### Band gaps for a set of crystals of space group P2/m

For 10 crystals of space group P2/m, we calculated the band gaps using PBE as implemented in GPAW 26.7.0, and the results are collected here. All structures had been relaxed with PBE+D3(BJ) before these calculations. Mean atomic masses are taken from the chemical formulas rather than from the calculations. Calculations of this kind do not show whether all of these crystals can be made, and some of them exist only on paper.

| crystal | band gap (eV) | mean atomic mass (u) |
|---|---|---|
| VPtTe4 | 0.00 | 126 |
| WMoTeSe3 | 0.69 | 107 |
| ZrHf3Se8 | 0.18 | 105 |
| TaSnSe4 | 0.00 | 103 |
| MnPbI2Cl2 | 1.82 | 98 |
| HfSeS | 0.32 | 97 |
| HfSnSe2S2 | 0.00 | 87 |
| ZrTaS4 | 0.00 | 67 |
| InAsS4 | 0.00 | 53 |
| LiGaH4O4 | 3.30 | 14 |

No clear trend links the band gap to the mean atomic mass within this table.